# Elemental crystals: computed density and Poisson's ratio

The table lists 7 elemental crystals. For each, it gives the density and Poisson's ratio. The values were calculated with PET-MAD-S 1.6 in UPET 0.3.1.

| crystal | structure | density (g/cm³) | Poisson's ratio |
|---|---|---|---|
| Ga | fcc | 6.5 | 0.4854 |
| In | P6/mmm | 7.2 | 0.4209 |
| Bi | bcc | 11.2 | 0.4091 |
| Al | P6_3/mmc | 2.8 | 0.3358 |
| K | bcc | 0.9 | 0.3329 |
| Na | bcc | 1.0 | 0.3274 |
| Mg | fcc | 1.8 | 0.3175 |

- A higher Poisson's ratio generally went with a higher density. This was a tendency, not a strict rule.
- The tendency failed for Ga and Bi. Ga had a higher Poisson's ratio (0.4854 against 0.4091). But its density of 6.5 g/cm³ was lower than the 11.2 g/cm³ of Bi.
- Likewise, K did not follow the pattern when set against Mg. Its Poisson's ratio was higher: 0.3329 compared with 0.3175. Its density was nevertheless lower: 0.9 g/cm³ compared with 1.8 g/cm³.
- The Poisson's ratio ranged from 0.3175 for Mg to 0.4854 for Ga.